Each row holds one of 6 crystals of space group P4/m that contain iodine, with its lattice parameter a and effective hole mass as calculated by PBE in GPAW.

\begin{tabular}{lrr}
\hline
crystal & a (Å) & hole mass (mₑ) \\
\hline
Rb2CdSnI6 & 8.3945 & 0.32 \\
Cs2CdSnI6 & 8.5245 & 0.31 \\
Cs2GeSnI6 & 8.5974 & 0.08 \\
Cs2GePbI6 & 8.6242 & 0.16 \\
KNa2SbI6 & 8.7620 & 1.07 \\
Cs2SnPbI6 & 8.7917 & 0.15 \\
\hline
\end{tabular}

Across these crystals, the lattice parameter a and the effective hole mass do not relate in any obvious pattern.